# Calculated mean nearest-neighbour distances for crystals of space group C2/m

Here are 9 crystals of space group C2/m with their mean nearest-neighbour distances, calculated with PET-OMAD-S using UPET. The average atomic mass column needs no calculation beyond the formula itself.

| crystal | mean atomic mass (u) | mean nearest-neighbour distance (Å) |
|---|---|---|
| In | 114.82 | 3.29 |
| Ta4Nb2N3 | 105.74 | 2.14 |
| Ta3WC4 | 96.84 | 2.19 |
| HfO2 | 70.16 | 1.98 |
| Zr2HfN3 | 67.16 | 2.25 |
| GeSnSeS3 | 61.08 | 2.48 |
| K2BrCl | 48.39 | 3.17 |
| LaSc6GaN8 | 36.90 | 2.15 |
| Mg2Al5 | 26.22 | 2.85 |

In has the largest mean nearest-neighbour distance in the table, at 3.29 Å, and HfO2 the smallest, at 1.98 Å. For these crystals, the mean nearest-neighbour distance does not follow the mean atomic mass in any obvious way.